### Films that contain scandium: band gap, electron affinity and ionisation energy

This page collects calculated band gap, electron affinity and ionisation energy for 8 films that contain scandium. The calculations used PBE0 as implemented in the unnamed plane-wave code. The crystal structures were relaxed beforehand with PBE.

| crystal | crystal structure | film | band gap (eV) | electron affinity (eV) | ionisation energy (eV) |
|---|---|---|---|---|---|
| YSc2N3(010) | C2/m | 14.8 Å | 1.8 | 1.822 | 3.61 |
| ScPO4(100) | I-4 | 5.7 Å | 7.3 | 2.017 | 9.35 |
| Y2ScInN4(100) | I4/mmm | 4.8 Å | 2.0 | 2.084 | 4.12 |
| Sc2SeC(11-20) | R3m | 7.6 Å | 2.4 | 2.210 | 4.60 |
| ScN(001) | rock salt | 15.8 Å | 1.6 | 2.823 | 4.47 |
| YScInN3(100) | Imm2 | 10.0 Å | 1.5 | 3.143 | 4.60 |
| ScAl2InO6(010) | P2_1/c | 7.7 Å | 3.8 | 3.479 | 7.30 |
| ScAl3Ga2N6(010) | C2/m | 13.4 Å | 2.2 | 3.694 | 5.89 |

Crystals with a higher ionisation energy mostly have a larger band gap as well. The tendency does not hold for YScInN3(100) and Y2ScInN4(100). With an ionisation energy of 4.60 eV against 4.12 eV, YScInN3(100) still has a band gap of 1.5 eV, which is smaller than the 2.0 eV of Y2ScInN4(100). The largest band gap in the table belongs to ScPO4(100) (7.3 eV), the smallest to YScInN3(100) (1.5 eV). The mean band gap is 1.8 eV for the 5 crystals that contain nitrogen and 4.5 eV for all others.